### Calculated band gap on the k-point mesh and maximum atomic spin moment of crystals of four elements

For 10 crystals of four elements, the table gives the band gap on the k-point mesh and maximum atomic spin moment as calculated with r2SCAN in VASP. All structures come from a prior relaxation with PBE+U. Zero stands for any gap under 0.1 eV. The formula gives the mean atomic mass, so no calculation enters it.

```json
[
  {"crystal": "Cs2RbFe2F9 (P6_3/mmc)", "gap on the k-point mesh (eV)": 2.81, "mean atomic mass (u)": 45.28, "max. spin moment of an atom (μB)": 4.24},
  {"crystal": "SrLa2Fe2O7 (I4mm)", "gap on the k-point mesh (eV)": 1.65, "mean atomic mass (u)": 49.09, "max. spin moment of an atom (μB)": 3.97},
  {"crystal": "Rb3FePdO4 (Cmcm)", "gap on the k-point mesh (eV)": 1.43, "mean atomic mass (u)": 53.63, "max. spin moment of an atom (μB)": 2.83},
  {"crystal": "Cs3RbCo2O5 (C2/c)", "gap on the k-point mesh (eV)": 0.90, "mean atomic mass (u)": 62.01, "max. spin moment of an atom (μB)": 2.81},
  {"crystal": "Rb3MgCo2F9 (P4/mmm)", "gap on the k-point mesh (eV)": 0.87, "mean atomic mass (u)": 37.97, "max. spin moment of an atom (μB)": 2.77},
  {"crystal": "Ta2CdCoO7 (Ima2)", "gap on the k-point mesh (eV)": 1.71, "mean atomic mass (u)": 58.66, "max. spin moment of an atom (μB)": 2.71},
  {"crystal": "VCoBiO5 (P-1)", "gap on the k-point mesh (eV)": 1.47, "mean atomic mass (u)": 49.86, "max. spin moment of an atom (μB)": 2.68},
  {"crystal": "Cs2ZnCo2O4 (C2/c)", "gap on the k-point mesh (eV)": 1.30, "mean atomic mass (u)": 57.01, "max. spin moment of an atom (μB)": 2.53},
  {"crystal": "Ba3Ni2Ge4O14 (C2)", "gap on the k-point mesh (eV)": 0.69, "mean atomic mass (u)": 45.39, "max. spin moment of an atom (μB)": 1.80},
  {"crystal": "MgZn3Ni3O8 (R-3m)", "gap on the k-point mesh (eV)": 0.00, "mean atomic mass (u)": 34.97, "max. spin moment of an atom (μB)": 1.35}
]
```

The table shows a tendency for band gap on the k-point mesh and maximum atomic spin moment to rise together. The tendency does not hold for Ta2CdCoO7 and Rb3FePdO4. With 1.71 eV against 1.43 eV, Ta2CdCoO7 has the larger band gap on the k-point mesh, yet its maximum atomic spin moment (2.71 μB) is smaller than that of Rb3FePdO4 (2.83 μB).

On average, the band gap on the k-point mesh comes to 1.96 eV for the 3 crystals that contain iron and to 0.99 eV for the rest. At the top of the range for band gap on the k-point mesh stands Cs2RbFe2F9 with 2.81 eV. At the bottom stands MgZn3Ni3O8 with 0.00 eV.